Calculated band gaps for crystals that contain lithium

Using Quantum ESPRESSO 7.5 with PBE0, the band gaps were calculated for 16 crystals that contain lithium, and the results are collected in the table below. The crystal structures used here had been relaxed beforehand with a different method, PBEsol. The column with the mean atomic mass follows from the formula alone and is not a calculated result.

| crystal | structure | mean atomic mass (u) | band gap (eV) |
|---|---|---|---|
| LiYO2 | P6_3/mmc | 31.96 | 5.6 |
| LiCdF3 | cubic perovskite | 35.27 | 5.0 |
| LiBr | wurtzite | 43.42 | 6.9 |
| KLiH2S2 | P-4m2 | 18.70 | 4.9 |
| LiF | rock salt | 12.97 | 12.3 |
| Li3N | P6/mmm | 8.71 | 2.7 |
| LiNbO3 | Amm2 | 29.57 | 4.6 |
| LiS | P6_3/mmc | 19.50 | 2.8 |
| LiO | C2/m | 11.47 | 5.6 |
| LiO | Pnma | 11.47 | 5.1 |
| Ba2LiBrO6 | Fm-3m | 45.75 | 3.0 |
| LiF | wurtzite | 12.97 | 10.7 |
| LiO | P-6m2 | 11.47 | 4.6 |
| LiNO2 | Imm2 | 13.24 | 4.7 |
| LiO | P6_3/mmc | 11.47 | 5.1 |
| Li3P | P6_3/mmc | 12.95 | 1.9 |

Looking at the band gap, the two ends of the range are LiF (rock salt) with 12.3 eV and Li3P with 1.9 eV. The band gap and the mean atomic mass do not seem to be related in any clear way for these crystals.